The table lists the maximum atomic spin moment and maximum gap near the Fermi level of 8 point defects in crystals that contain strontium. All values were calculated with HSE06 in VASP. Before these calculations, all structures were relaxed with r2SCAN.

| crystal | crystal structure | defect | max. spin moment of an atom (μB) | max. gap near the Fermi level (eV) |
|---|---|---|---|---|
| SrWO4 | I4_1/a | Sc-doped, cell of 24 atoms | 0.7 | 3.610 |
| Sr2As | I4/mmm | Ge-doped, cell of 30 atoms | 0.0 | 0.280 |
| Sr4SnO6 | R-3c | In-doped, cell of 44 atoms | 0.1 | 4.059 |
| SrCaO2 | R-3m | As-doped, cell of 28 atoms | 0.4 | 1.828 |
| SrNi4O8 | R-3m | Pd-doped, cell of 26 atoms | 0.9 | 1.615 |
| SrTiO3 | I4/mcm | 16.7% N | 0.6 | 0.855 |
| SrHfO3 | I4/mcm | Na-doped, cell of 30 atoms | 0.1 | 5.294 |
| SrBi2O6 | P-31m | Ti-doped, cell of 27 atoms | 0.2 | 2.087 |

Na-doped SrHfO3 came out with the largest maximum gap near the Fermi level (5.294 eV), while Ge-doped Sr2As had the smallest (0.280 eV). In this set, the maximum atomic spin moment did not follow the maximum gap near the Fermi level in any clear way.